Using PET-OMAD-S within UPET 0.3.1, we calculated the density, mean nearest-neighbour distance and formation energy of 12 crystals of space group P3m1 that contain phosphorus. The results are collected in the table. Unlike the other columns, the mean atomic mass is determined by the formula alone and not by the calculations. The present calculations do not address whether each of these crystals can be prepared, and certain of them are purely hypothetical.

```
crystal	density (g/cm³)	mean nearest-neighbour distance (Å)	mean atomic mass (u)	formation energy (eV/atom)
Ga4PN3	5.523	1.99	44	-0.384
AlSbPN	4.239	2.19	48	-0.029
Ba3AsPS8	3.897	2.33	60	-1.200
ZnGeAsP	4.775	2.35	61	-0.126
Al2GaAsP2	3.410	2.38	43	-0.474
Ga2InP3	4.396	2.38	58	-0.306
Al2AsP	3.067	2.40	40	-0.490
GaIn2P3	4.591	2.45	65	-0.240
GaIn3P4	4.636	2.47	67	-0.225
Ga3BiSbP	5.969	2.52	95	-0.073
Al2Ga2Sb3P	4.632	2.54	74	-0.167
Sr2PH	2.986	2.71	52	-0.807
```

The highest density in the table, 5.969 g/cm³, belongs to Ga3BiSbP, and the lowest, 2.986 g/cm³, to Sr2PH. A higher formation energy is, for the most part, accompanied by a higher density. This tendency is not without exceptions. Although AlSbPN has the higher formation energy (-0.029 eV/atom against -0.384 eV/atom for Ga4PN3), its density of 4.239 g/cm³ is lower than that of Ga4PN3, 5.523 g/cm³. The 7 crystals that contain gallium have a mean density of 4.737 g/cm³, compared with 3.793 g/cm³ for the remaining entries.